### Comparing density and volume per atom across crystals of space group C2/m that contain oxygen

For 12 crystals of space group C2/m that contain oxygen, we compute the density and volume per atom with r2SCAN, using VASP, and collect the results in the table below.

```
crystal     density (g/cm³)  volume per atom (Å³)
Ca2ZrTiO6             4.293                 12.19
La2Si2O7              4.587                 14.68
In2Si2O7              4.991                 12.03
Ca2AuO3               6.491                 13.86
Cd2As2O7              5.287                 13.90
Na3In2CoO6            5.511                 11.39
Co3PdPt2O6           10.366                 10.27
Mg2Mn3O8              4.338                 10.05
Ga3WMo2O12            6.742                 10.63
Ca2ScRuO6             4.452                 12.02
NaBiO3                6.195                 15.01
ZnPb2O3               7.460                 19.58
```

Sorting the crystals by density does not bring the volume per atom into any clear order. A crystal's density equals its mean atomic mass over its volume per atom. The factor 1.6605 converts u per Å³ into g/cm³. The highest density we find is that of Co3PdPt2O6, 10.366 g/cm³, and the lowest density is that of Ca2ZrTiO6, 4.293 g/cm³.

Some of these crystals exist only on paper, and calculations like these do not reveal whether all of them can be made.